Results for crystals that contain germanium: elastic constant C44, shear modulus and elastic constant C12

Calculated values of elastic constant C44, shear modulus and elastic constant C12 follow for 9 crystals that contain germanium. Method: PET-MAD-S 1.6. Program: UPET.

```
crystal    structure  C44 (GPa)  shear modulus (GPa)  C12 (GPa)
Si4GePbN8        R3m     172.15               184.70      126.2
GeSiC2        P6_3mc     142.95               165.43      105.5
WGe2          I4/mmm     137.81               138.12      104.3
Si2Ge          P-3m1      44.83                50.35       49.2
Si4Ge5Sn         I-4      52.62                42.63       43.8
ThCu2Ge2      P4/nmm      30.14                37.31       80.5
Si3Ge5Pb2      I-4m2      38.57                31.55       33.5
Li2MoGeS6        R-3      26.97                29.92       26.0
Li9Ge4      P6_3/mmc      21.44                26.79       24.7
```

Of the crystals listed, Si4GePbN8 has the highest shear modulus (184.70 GPa). The lowest belongs to Li9Ge4 (26.79 GPa). The tendency is for the elastic constant C44 to be higher in crystals whose shear modulus is higher. Si2Ge goes against this. Its shear modulus is higher than that of Si4Ge5Sn (50.35 GPa against 42.63 GPa), yet its elastic constant C44 is lower (44.83 GPa against 52.62 GPa).